## Computed maximum gap near the Fermi level and maximum atomic spin moment for point defects in crystals that contain zinc

The values in the table are the maximum gap near the Fermi level and maximum atomic spin moment of 7 point defects in crystals that contain zinc, each calculated with PBEsol in GPAW 26.7.0.

```
crystal,crystal structure,defect,max. gap near the Fermi level (eV),max. spin moment of an atom (μB)
MnZnTe2,P-4m2,"Mn vacancy, cell of 31 atoms",0.35,3.944
Sc2ZnSnO6,R3,"V-doped, cell of 40 atoms",2.47,0.904
ZnCd2Te3,I-4m2,"V-doped, cell of 30 atoms",0.40,2.336
ZnSe,zinc blende,"Zn-on-Se antisite, cell of 32 atoms",1.24,0.247
ZnS,P4_2/mnm,"H interstitial, cell of 33 atoms",1.28,0.203
Cs3ZnBr5,I4/mcm,"Al-doped, cell of 36 atoms",2.96,0.240
MgZnAl4S8,F-43m,"Ni-doped, cell of 28 atoms",0.52,0.610
```

No crystal in the table exceeded the maximum gap near the Fermi level of Al-doped Cs3ZnBr5, which came to 2.96 eV, and none fell below the 0.35 eV of the Mn vacancy in MnZnTe2. Where the maximum atomic spin moment was larger, the maximum gap near the Fermi level was usually smaller. The tendency did not hold for V-doped Sc2ZnSnO6 and the Zn-on-Se antisite in ZnSe. Although V-doped Sc2ZnSnO6 had the larger maximum atomic spin moment, 0.904 μB against 0.247 μB, its maximum gap near the Fermi level was larger (2.47 eV against 1.24 eV).